### Calculated effective electron mass, elastic constant C13, elastic constant C11 and elastic constant C33 of crystals that contain barium

We report the effective electron mass, elastic constant C13, elastic constant C11 and elastic constant C33 of 10 crystals that contain barium. Every value results from a calculation with PBEsol in the unnamed plane-wave code.

```
crystal       structure  electron mass (mₑ)  C13 (GPa)  C11 (GPa)  C33 (GPa)
BaScBO3F2         P-62c               1.912         35        122      96.06
Ba5Ta2Nb2O15      P-3m1               0.834         74        243     189.00
Ba5Br8Cl2          P4/n               0.683         19         48      23.41
Ba2HfTiO6        P4/mmm               0.621         95        323     328.63
BaCl2             P-62m               0.594         26         60      54.47
BaSrCu2S2F2        P4mm               0.516         54        132     103.09
Ba3SnO5          I4/mcm               0.422         55        106     121.00
Ba2ScSbO6        P4/mmm               0.357         75        286     253.46
BaSrHfSnO6     P4_2/mmc               0.344         83        293     319.00
K5Ba2Sb3         I4/mmm               0.176         10         28      22.89
```

BaScBO3F2 has the largest effective electron mass in the table (1.912 mₑ), and K5Ba2Sb3 has the smallest effective electron mass (0.176 mₑ). In this set, the elastic constant C13 does not follow the effective electron mass in any evident way.